## Calculated volume per atom and density of crystals that contain lead

We calculated the volume per atom and density for 10 crystals that contain lead with LDA in SIESTA, and the results are listed below. You do not need a calculation for the mean atomic mass: it comes straight from the formula.

```
crystal            mean atomic mass (u)  volume per atom (Å³)  density (g/cm³)
GePbSeS (Pm)                      97.72                  24.3              6.7
Ga2PbO4 (Ama2)                    58.66                  14.5              6.7
BePbN2 (P-6m2)                    61.06                  14.0              7.3
GeSnPb2 (P3m1)                   151.44                  34.0              7.4
Ag2PbAsP (P4mm)                  105.77                  23.0              7.6
SnPb4Te2S3 (I4mm)                129.89                  28.2              7.7
Pb3TeS2 (I4/mmm)                 135.55                  27.9              8.1
PbF2 (fluorite)                   81.73                  16.5              8.2
Ga2Pb (CdI2 type)                115.55                  22.5              8.5
Nb3Pb (Pm-3n)                    121.48                  18.5             10.9
```

The volume per atom runs from 14.0 Å³ for BePbN2 up to 34.0 Å³ for GeSnPb2. There is a tendency here: a higher mean atomic mass usually goes along with a larger volume per atom. The trend is not followed by Nb3Pb and GePbSeS. The mean atomic mass of Nb3Pb is higher (121.48 u, against 97.72 u for GePbSeS), while the volume per atom of Nb3Pb, at 18.5 Å³, is smaller than the 24.3 Å³ of GePbSeS. The 3 crystals that contain sulfur have a mean volume per atom of 26.8 Å³. For the others, the mean is 20.4 Å³.